The table lists the band gap and lattice parameter a of 12 crystals of space group P31m, calculated with LDA in CP2K 2026.2.

| crystal | band gap (eV) | a (Å) |
|---|---|---|
| Zn5CdTe6 | 1.21 | 7.443 |
| AlGa5Sb6 | 0.16 | 7.401 |
| Si3Ge6SnPb2 | 0.00 | 7.068 |
| AlGa5As6 | 0.59 | 6.864 |
| GeSn2Pb3P6 | 0.51 | 6.699 |
| AlGa5P6 | 1.36 | 6.600 |
| Al6As3P2N | 0.82 | 6.520 |
| Al6AsP2N3 | 0.00 | 5.979 |
| SiGe5Sn3C9 | 1.30 | 5.686 |
| Si6GeC5 | 1.46 | 5.503 |
| AlGa5N6 | 2.37 | 5.458 |
| Si5SnC6 | 2.35 | 5.407 |

The 3 crystals that contain carbon have a mean band gap of 1.70 eV. The others have a mean band gap of 0.78 eV. The lattice parameter a tends to fall as the band gap rises across the table. The tendency does not hold for Zn5CdTe6 and Al6AsP2N3. Although Zn5CdTe6 has a larger band gap, 1.21 eV against 0.00 eV, its lattice parameter a of 7.443 Å is larger than the 5.979 Å of Al6AsP2N3.